Calculated maximum zone-centre phonon frequency without LO shift, volume per atom and density of states near the Fermi level of crystals of two elements

What follows is a table of 8 crystals of two elements. The maximum zone-centre phonon frequency without LO shift, volume per atom and density of states near the Fermi level given for each were calculated in GPAW with PBEsol+D3.

<table>
<tr><th>crystal</th><th>max. phonon at Γ, no LO shift (cm⁻¹)</th><th>volume per atom (Å³)</th><th>DOS within 0.2 eV of the Fermi level (states/eV per atom)</th></tr>
<tr><td>InAs</td><td>130.4</td><td>22.01</td><td>0.5</td></tr>
<tr><td>GaAs</td><td>140.3</td><td>18.44</td><td>0.5</td></tr>
<tr><td>GaP</td><td>185.5</td><td>16.44</td><td>0.5</td></tr>
<tr><td>InP</td><td>184.2</td><td>19.85</td><td>0.5</td></tr>
<tr><td>InTe</td><td>92.9</td><td>28.47</td><td>0.4</td></tr>
<tr><td>AlAs</td><td>205.6</td><td>17.82</td><td>0.4</td></tr>
<tr><td>AlP</td><td>259.7</td><td>15.76</td><td>0.3</td></tr>
<tr><td>SiC</td><td>430.3</td><td>8.20</td><td>0.1</td></tr>
</table>

The largest volume per atom in the table belongs to InTe (28.47 Å³), the smallest to SiC (8.20 Å³). A larger volume per atom mostly goes together with a lower maximum zone-centre phonon frequency without LO shift in this table, although some crystals depart from this. Compare InP with GaAs. The volume per atom is 19.85 Å³ for InP and 18.44 Å³ for GaAs, so that of InP is larger. Even so, the maximum zone-centre phonon frequency without LO shift of InP, 184.2 cm⁻¹, is higher than that of GaAs, 140.3 cm⁻¹.